# Calculated static permittivity, refractive index and mean nearest-neighbour distance for crystals with the antifluorite structure

This page collects the static permittivity, refractive index and mean nearest-neighbour distance of 8 crystals with the antifluorite structure, as calculated with PBE in Quantum ESPRESSO 7.5.

| crystal | static relative permittivity | long-wavelength refractive index | mean nearest-neighbour distance (Å) |
|---|---|---|---|
| K2Te | 6 | 1.9 | 3.55 |
| Rb2Se | 6 | 1.8 | 3.51 |
| Na2S | 7 | 1.9 | 2.84 |
| K2Se | 6 | 1.8 | 3.34 |
| Li2Te | 9 | 2.2 | 2.82 |
| Li2O | 8 | 1.7 | 2.00 |
| Li2Se | 8 | 2.1 | 2.60 |
| Cs2Te | 7 | 1.9 | 3.90 |

Broadly speaking, crystals whose mean nearest-neighbour distance is larger mostly have a lower static permittivity. Comparing Cs2Te and K2Se shows an exception. The mean nearest-neighbour distance is larger for Cs2Te (3.90 Å) than for K2Se (3.34 Å). The static permittivity, however, is higher for Cs2Te (7) than for K2Se (6). The mean nearest-neighbour distance of Na2S and of Li2Te is nearly identical, at 2.84 Å and 2.82 Å, yet the static permittivity is 7 for Na2S and 9 for Li2Te. Of all the entries, Cs2Te comes out with the largest mean nearest-neighbour distance (3.90 Å) and Li2O with the smallest mean nearest-neighbour distance (2.00 Å).